The table lists the Poisson's ratio and Young's modulus of 13 crystals that contain hafnium, calculated with MACE-MPA-0 in MACE.

```json
[
  {"crystal": "HfIr", "structure": "P4/mmm", "Poisson's ratio": 0.40, "Young's modulus (GPa)": 110.90},
  {"crystal": "Hf2Ta3O10", "structure": "C2/m", "Poisson's ratio": 0.37, "Young's modulus (GPa)": 223.93},
  {"crystal": "HfAlCoRh", "structure": "P4mm", "Poisson's ratio": 0.37, "Young's modulus (GPa)": 146.77},
  {"crystal": "Hf3InN4", "structure": "Pm-3m", "Poisson's ratio": 0.33, "Young's modulus (GPa)": 276.52},
  {"crystal": "Hf2Ta3N5", "structure": "Amm2", "Poisson's ratio": 0.31, "Young's modulus (GPa)": 389.35},
  {"crystal": "ZrHf4N5", "structure": "Immm", "Poisson's ratio": 0.30, "Young's modulus (GPa)": 330.12},
  {"crystal": "Zr4HfSe10", "structure": "R-3m", "Poisson's ratio": 0.28, "Young's modulus (GPa)": 106.60},
  {"crystal": "ZrHfSiC", "structure": "Pmc2_1", "Poisson's ratio": 0.28, "Young's modulus (GPa)": 209.04},
  {"crystal": "ZrHfTi4N6", "structure": "Pm", "Poisson's ratio": 0.27, "Young's modulus (GPa)": 348.86},
  {"crystal": "HfS", "structure": "WC type", "Poisson's ratio": 0.25, "Young's modulus (GPa)": 243.89},
  {"crystal": "ZrHfNb2Si8", "structure": "Imm2", "Poisson's ratio": 0.25, "Young's modulus (GPa)": 239.40},
  {"crystal": "Sr2ZrHfP4", "structure": "Imma", "Poisson's ratio": 0.24, "Young's modulus (GPa)": 120.78},
  {"crystal": "Zr2Hf2SeS7", "structure": "Cm", "Poisson's ratio": 0.24, "Young's modulus (GPa)": 58.57}
]
```

Among the 7 crystals that contain zirconium, the Poisson's ratio averages 0.27. Among the remaining crystals it averages 0.34. No clear trend links the Poisson's ratio to the Young's modulus among these crystals.

Calculations of this kind do not show whether all of these crystals can be made, and some exist only on paper.